Comparing maximum zone-centre phonon frequency without LO shift, volume per atom and density across crystals that contain mercury

I calculated the maximum zone-centre phonon frequency without LO shift, volume per atom and density of 11 crystals that contain mercury with HSE06. The program used was the unnamed code. The results are collected in the table. The calculations did not produce the mean atomic mass. It was worked out from the formula.

```
crystal       structure  max. phonon at Γ, no LO shift (cm⁻¹)  mean atomic mass (u)  volume per atom (Å³)  density (g/cm³)
MgCd2HgSe4        I-42m                                 278.0                 95.70                  28.4              5.6
Cd3HgO4           Pm-3m                                 378.8                 75.23                  13.4              9.4
Mg3HgTe4          P-43m                                 266.2                 97.99                  34.1              4.8
AlHg2            I4/mmm                                 167.2                142.72                  21.6             11.0
HgSe             P3_221                                 238.3                139.78                  29.5              7.9
HgS           rock salt                                 100.8                116.33                  20.9              9.2
HgTe        zinc blende                                 103.6                164.09                  35.4              7.7
AlCu5Hg2         I4/mmm                                 277.6                 93.24                  14.5             10.7
HgTe             P3_221                                 182.8                164.09                  33.3              8.2
HgO2               Pa-3                                 922.0                 77.53                  13.6              9.4
MgHgTe2           I-42d                                 253.8                120.02                  34.5              5.8
```

When the maximum zone-centre phonon frequency without LO shift is higher, the mean atomic mass is usually lower. One exception can be seen when HgTe (P3_221) is compared with HgS. HgTe (P3_221) has the higher maximum zone-centre phonon frequency without LO shift, 182.8 cm⁻¹ against 100.8 cm⁻¹. But its mean atomic mass is higher, 164.09 u against 116.33 u. The maximum zone-centre phonon frequency without LO shift ranges from 100.8 cm⁻¹ for HgS to 922.0 cm⁻¹ for HgO2.